**Computed degree of spin polarisation near the Fermi level and net spin moment per atom of crystals of space group P4/mmm that contain iron**

I ran LAK calculations in VASP 6.6.1 for 10 crystals of space group P4/mmm that contain iron, and the table gives their degree of spin polarisation near the Fermi level and net spin moment per atom. I took the structures from an earlier relaxation with PBE. The mean atomic mass in the table is not a result of the calculations. It follows from the formula of each crystal.

| crystal | mean atomic mass (u) | degree of spin polarisation (%) | net moment per atom (μB) |
|---|---|---|---|
| BaFeCO2 | 47 | 14.9 | 0.376 |
| Ta2MnFe | 118 | 63.9 | 0.218 |
| BeFeNi2 | 46 | 30.9 | 0.945 |
| MnCr2Fe | 54 | 37.6 | 0.690 |
| Fe4Co3Ni | 57 | 60.9 | 2.294 |
| FeNi | 57 | 59.0 | 1.786 |
| BaCaFe2O6 | 39 | 87.6 | 0.801 |
| CaFeCO2 | 28 | 38.2 | 0.377 |
| Nb2MnFe | 74 | 38.6 | 0.483 |
| MnFe3Co2 | 57 | 38.4 | 2.514 |

The net spin moment per atom is largest for MnFe3Co2 (2.514 μB) and smallest for Ta2MnFe (0.218 μB). There is no clear trend linking the net spin moment per atom to the degree of spin polarisation near the Fermi level in these results.